A table of crystals that contain tantalum with their elastic constant C11 and shear modulus

Calculations with SevenNet-0 in SevenNet supply the elastic constant C11 and shear modulus of 14 crystals that contain tantalum, and these values make up the table below.

```
crystal	C11 (GPa)	shear modulus (GPa)
TaPt4 (I4/m)	290.3	40.6
Ta5P6 (P6_3/mcm)	183.2	31.6
TiTaNb2Co8 (P3m1)	295.1	48.1
HfTaSiC (R3m)	259.5	69.3
TaW3C2 (P6_3/mmc)	237.8	25.4
LuTaSe4 (P-4m2)	117.5	18.1
Ta6In5 (P6_3/mmc)	165.6	30.1
Ta2Ru9W (P4/mmm)	332.7	42.2
Ta3Cr2WC6 (P3)	267.5	36.2
RbTaN2 (R-3m)	276.4	60.8
Ta3Au (Pm-3n)	285.5	40.8
TaNbMo4 (F-43m)	226.2	26.9
TaPb2BiO6 (R-3)	171.2	37.6
TaNbN2 (P-62m)	476.3	151.8
```

A higher shear modulus is generally accompanied by a higher elastic constant C11 in this table. The tendency does not hold in every case. Compare HfTaSiC and TaPt4: the former has the higher shear modulus (69.3 GPa against 40.6 GPa), but its elastic constant C11 is lower (259.5 GPa against 290.3 GPa). Consider, too, TaPb2BiO6 and TaW3C2. Here TaPb2BiO6 has the higher shear modulus, 37.6 GPa against 25.4 GPa, while its elastic constant C11 of 171.2 GPa is lower than that of TaW3C2 (237.8 GPa). The elastic constant C11 ranges from 117.5 GPa for LuTaSe4 to 476.3 GPa for TaNbN2. Averaged over the 3 crystals that contain niobium, the elastic constant C11 is 332.5 GPa. For the remaining crystals the mean is 235.2 GPa.